Change in volume per atom and distance to the site's neighbours computed for a set of point defects in crystals that contain indium

This table holds the change in volume per atom and distance to the site's neighbours for 13 point defects in crystals that contain indium. None of it is measured: the numbers were computed with GFN1-xTB, using tblite.

```
crystal      crystal structure                                                                 defect  change in volume (%)  mean distance to neighbours (Å)
AlInAsP                   P3m1                                              C-doped, cell of 36 atoms                 -2.56                             2.20
Ga5InBAs7                  R3m                                                                 20% Be                 -5.45                             2.30
GaIn2P3                   P3m1   Ge-doped, +0.5% biaxial strain in the (0001) plane, cell of 24 atoms                 -0.76                             2.37
Ga2InP3                     Cm  As-doped, −3.6% biaxial strain in the (11-20) plane, cell of 24 atoms                  0.24                             2.48
InMo6Se8                   R-3                                              S-doped, cell of 30 atoms                 -0.82                             2.49
Al5In2P7                   R3m                                             Zn-doped, cell of 42 atoms                  0.72                             2.60
AlInP2                     R3m                                                               3.12% Te                  0.71                             2.65
Al2Ga3InAs6               P3m1                                             Cd-doped, cell of 48 atoms                  0.95                             2.66
AlIn4As2P3                 R3m                                             Se-doped, cell of 30 atoms                  1.49                             2.68
In4As3P                  P-42m    Se-doped, +1.6% biaxial strain in the (001) plane, cell of 32 atoms                  1.26                             2.70
InP                  rock salt                                             Mg-doped, cell of 32 atoms                 -0.36                             2.72
In7As2P5                   R3m                                                                 20% Sn                  3.59                             2.82
AlIn2P3                   P3m1                                             Te-doped, cell of 24 atoms                  2.21                             2.84
```

Of all the entries, In7As2P5 with 20% Sn has the largest change in volume per atom, at 3.59 %, and Ga5InBAs7 with 20% Be has the smallest, at -5.45 %. The change in volume per atom and the distance to the site's neighbours mostly rise together here, with a few crystals out of step. Take Zn-doped Al5In2P7 (change in volume per atom 0.72 %, distance to the site's neighbours 2.60 Å) and Mg-doped InP (change in volume per atom -0.36 %, distance to the site's neighbours 2.72 Å). The first has the larger change in volume per atom, but its distance to the site's neighbours is smaller, which goes against the trend. If we take only the 10 crystals that contain phosphorus, the change in volume per atom averages 0.65 %. Over the remaining crystals it averages -1.77 %.